Crystals that contain hydrogen: volume per atom and density

We calculated the volume per atom and density of 20 crystals that contain hydrogen with PBE, using VASP. The results are shown in the table below. The mean atomic mass is not a result of the calculations. It follows directly from the chemical formula.

```json
[
  {"crystal": "TaH4 (I4/m)", "volume per atom (Å³)": 6.0, "mean atomic mass (u)": 37, "density (g/cm³)": 10.2},
  {"crystal": "VH4 (Im-3m)", "volume per atom (Å³)": 6.9, "mean atomic mass (u)": 11, "density (g/cm³)": 2.6},
  {"crystal": "TiH2 (I4/mmm)", "volume per atom (Å³)": 7.2, "mean atomic mass (u)": 17, "density (g/cm³)": 3.8},
  {"crystal": "Cu2H3 (Pm-3m)", "volume per atom (Å³)": 7.5, "mean atomic mass (u)": 26, "density (g/cm³)": 5.8},
  {"crystal": "CuH2 (P4/mbm)", "volume per atom (Å³)": 9.5, "mean atomic mass (u)": 22, "density (g/cm³)": 3.8},
  {"crystal": "Os3H2 (P-6m2)", "volume per atom (Å³)": 9.9, "mean atomic mass (u)": 115, "density (g/cm³)": 19.2},
  {"crystal": "LiTbH4 (P1)", "volume per atom (Å³)": 10.2, "mean atomic mass (u)": 28, "density (g/cm³)": 4.6},
  {"crystal": "HgH3 (P6/mmm)", "volume per atom (Å³)": 11.1, "mean atomic mass (u)": 51, "density (g/cm³)": 7.6},
  {"crystal": "GaH3 (P6_3/mmc)", "volume per atom (Å³)": 11.5, "mean atomic mass (u)": 18, "density (g/cm³)": 2.6},
  {"crystal": "ZrH5 (P-3m1)", "volume per atom (Å³)": 11.6, "mean atomic mass (u)": 16, "density (g/cm³)": 2.3},
  {"crystal": "Mo6H (C2)", "volume per atom (Å³)": 14.0, "mean atomic mass (u)": 82, "density (g/cm³)": 9.8},
  {"crystal": "ScH3Br2 (P6/mmm)", "volume per atom (Å³)": 14.3, "mean atomic mass (u)": 35, "density (g/cm³)": 4.0},
  {"crystal": "Mg2MoH (P-3m1)", "volume per atom (Å³)": 14.3, "mean atomic mass (u)": 36, "density (g/cm³)": 4.2},
  {"crystal": "PrRh3H (P6/mmm)", "volume per atom (Å³)": 15.3, "mean atomic mass (u)": 90, "density (g/cm³)": 9.8},
  {"crystal": "SnH (CsCl type)", "volume per atom (Å³)": 15.4, "mean atomic mass (u)": 60, "density (g/cm³)": 6.5},
  {"crystal": "NaBe5H (P6/mmm)", "volume per atom (Å³)": 21.0, "mean atomic mass (u)": 10, "density (g/cm³)": 0.8},
  {"crystal": "Sn3H (P-6m2)", "volume per atom (Å³)": 21.9, "mean atomic mass (u)": 89, "density (g/cm³)": 6.8},
  {"crystal": "HBr (Fmmm)", "volume per atom (Å³)": 26.1, "mean atomic mass (u)": 40, "density (g/cm³)": 2.6},
  {"crystal": "SnH2Br2 (P1)", "volume per atom (Å³)": 32.6, "mean atomic mass (u)": 56, "density (g/cm³)": 2.9},
  {"crystal": "Ca8H (Pm)", "volume per atom (Å³)": 36.5, "mean atomic mass (u)": 36, "density (g/cm³)": 1.6}
]
```

Comparing any two crystals in the table, the one with the higher mean atomic mass will usually have the higher density too. This is a general pattern rather than a rule without exceptions. We can see an exception when we compare Ca8H with TiH2. Ca8H has the higher mean atomic mass (36 u against 17 u), and yet its density of 1.6 g/cm³ is lower than the 3.8 g/cm³ of TiH2. At first it may seem odd that Ca8H is less dense than TiH2 while having heavier atoms. The explanation lies in the space each atom occupies: 36.5 Å³ in Ca8H against 7.2 Å³ in TiH2. Since density is mean atomic mass over volume per atom, this is enough to make Ca8H the less dense crystal. Let us look at one more case that does not follow the pattern. For HBr the mean atomic mass is 40 u and for Cu2H3 it is 26 u, so HBr has the higher mean atomic mass. Even so, its density of 2.6 g/cm³ is lower than the value of 5.8 g/cm³ for Cu2H3. Why is HBr the less dense of the two, even though its atoms are heavier? The answer is the room they take up. The volume per atom is 26.1 Å³ for HBr, against 7.5 Å³ for Cu2H3. Density is the mean atomic mass divided by the volume per atom, so the extra room more than makes up for the heavier atoms. Of all the crystals in the table, Os3H2 has the highest density, at 19.2 g/cm³, and NaBe5H has the lowest density, at 0.8 g/cm³. PBE usually gives volumes slightly larger than measured ones, and so densities that are slightly too low.